### Crystals with the wurtzite structure: Poisson's ratio and lattice parameter c

For 18 crystals with the wurtzite structure, the Poisson's ratio and lattice parameter c listed here come from calculations with LDA, carried out in CP2K.

| crystal | Poisson's ratio | c (Å) |
|---|---|---|
| BP | 0.127 | 5.24 |
| SnC | 0.204 | 5.74 |
| GeSn | 0.228 | 6.99 |
| SiSn | 0.231 | 6.88 |
| AlN | 0.240 | 4.94 |
| GaP | 0.243 | 6.28 |
| GaAs | 0.244 | 6.53 |
| GaSb | 0.246 | 7.04 |
| GaN | 0.264 | 5.17 |
| AlSb | 0.265 | 7.09 |
| AlAs | 0.265 | 6.53 |
| InSb | 0.297 | 7.51 |
| InN | 0.327 | 5.70 |
| MgO | 0.328 | 5.04 |
| HgSe | 0.382 | 7.04 |
| ZnO | 0.383 | 5.19 |
| CdO | 0.435 | 5.63 |
| CuO | 0.436 | 5.34 |

The lattice parameter c and the Poisson's ratio show no clear connection in this table. The 4 crystals in the table that contain oxygen have a mean Poisson's ratio of 0.396, compared with 0.255 for the rest.

BP has the lowest Poisson's ratio in the table (0.127), and CuO the highest (0.436). Although GeSn and HgSe share almost the same lattice parameter c, namely 6.99 Å and 7.04 Å, they differ markedly in Poisson's ratio, with 0.228 and 0.382.